### Net spin moment per atom outside the frozen 4f shells and formation energy of crystals of space group C2/m from calculation

The table lists 7 crystals of space group C2/m with their net spin moment per atom outside the frozen 4f shells and formation energy, calculated with PBE in VASP. The mean atomic mass needs no calculation beyond the formula itself.

```
crystal       net moment per atom, without frozen 4f (μB)  mean atomic mass (u)  formation energy (eV/atom)
Tm3FeP3                                              0.00                 93.65                       -1.17
Er3NiSi3                                             0.00                 92.10                       -0.83
TmSc2CoGe3                                           0.00                 76.52                       -0.77
SmAl9Fe3                                             0.26                 43.13                       -0.38
Ho2Ga3Fe14C2                                         1.22                 64.04                       -0.15
Pr7V4C9                                              0.00                 64.91                       -0.14
Sm2Ga3Fe14C2                                         1.23                 62.65                       -0.12
```

Crystals with a higher mean atomic mass mostly have a lower formation energy. The tendency does not hold for Pr7V4C9 and SmAl9Fe3. Although Pr7V4C9 has the higher mean atomic mass, 64.91 u compared with 43.13 u, its formation energy of -0.14 eV/atom is higher than the -0.38 eV/atom of SmAl9Fe3.